Calculations with PBEsol in VASP gave the transverse speed of sound, mean nearest-neighbour distance, effective electron mass and bulk modulus of 13 crystals that contain cadmium, which are collected in this table.

| crystal | structure | transverse speed of sound (km/s) | mean nearest-neighbour distance (Å) | electron mass (mₑ) | bulk modulus (GPa) |
|---|---|---|---|---|---|
| CdPb2Cl6 | P-31m | 1.51 | 2.6900 | 0.377 | 38.21 |
| CaMg2CdO4 | Cm | 2.72 | 2.0272 | 0.315 | 100.74 |
| ZnCd3Se8 | R-3 | 1.87 | 2.4999 | 0.263 | 61.14 |
| CsCdCl3 | cubic perovskite | 1.99 | 2.8200 | 0.237 | 35.92 |
| ZnAlCdAgS4 | I-4 | 2.32 | 2.3338 | 0.176 | 72.09 |
| MgZn2CdO4 | Amm2 | 2.30 | 1.9888 | 0.171 | 113.51 |
| MgZnCd2S4 | R3m | 2.22 | 2.4193 | 0.163 | 63.16 |
| Be2Cd2TeSe3 | P3m1 | 2.04 | 2.3843 | 0.132 | 56.76 |
| Zn3Cd2Se2S3 | R3m | 2.16 | 2.3992 | 0.114 | 65.20 |
| GaCd2AgSe2S2 | Fmm2 | 1.83 | 2.4128 | 0.083 | 60.53 |
| ZnCdHgS3 | Imm2 | 1.90 | 2.4346 | 0.082 | 66.04 |
| Cd2SeS | P-4m2 | 1.76 | 2.5607 | 0.076 | 56.89 |
| Cd4TeSeS2 | I-42m | 1.70 | 2.5908 | 0.070 | 53.23 |

Crystals with a higher bulk modulus mostly had a smaller mean nearest-neighbour distance. One counterexample was ZnCdHgS3, whose bulk modulus of 66.04 GPa was higher than that of Be2Cd2TeSe3, at 56.76 GPa. Its mean nearest-neighbour distance, 2.4346 Å, was nevertheless larger than the 2.3843 Å found for Be2Cd2TeSe3.